Data set of work function and density of states near the Fermi level for films with (110) faces

The work function and density of states near the Fermi level given here for 14 films with (110) faces were obtained by calculation, using RPBE as implemented in SIESTA 5.4.2. The calculations use structures that had first been relaxed with PBEsol.

```
crystal         crystal structure    film  work function (eV)  DOS within 0.2 eV of the Fermi level (states/eV per atom)
TiNbRu2(110)               P4/mmm   8.6 Å                 4.0                                                       0.70
FeNi(110)                  P4/mmm   7.0 Å                 4.0                                                       1.01
TaNbC2(110)                P4/mmm   4.4 Å                 3.0                                                       0.32
Hf3AlN(110)                  Cmcm  12.6 Å                 2.8                                                       0.71
Al2CuRh(110)               P4/mmm   8.4 Å                 4.4                                                       0.42
CoRuSi2(110)               P4/mmm   6.1 Å                 4.6                                                       0.40
CaHfZnIr(110)               F-43m   9.4 Å                 2.1                                                       0.90
HfTiNbN3(110)                I4mm   4.4 Å                 2.1                                                       0.53
PtGe2(110)                   Pnnm  12.7 Å                 4.1                                                       0.34
NiRu(110)                  P4/mmm   7.2 Å                 4.6                                                       1.72
ReMoTe2S2(110)               Imm2   5.0 Å                 4.4                                                       0.51
ScN(110)                rock salt   7.9 Å                 2.5                                                       0.11
Ti2TaAl3(110)                Pmmm   4.6 Å                 4.1                                                       1.35
WGe2(110)                  I4/mmm   4.7 Å                 4.3                                                       0.91
```

There is no clear connection between the work function and the density of states near the Fermi level among these crystals. Of all crystals in the table, NiRu(110) has the highest density of states near the Fermi level (1.72 states/eV per atom) and ScN(110) the lowest (0.11 states/eV per atom).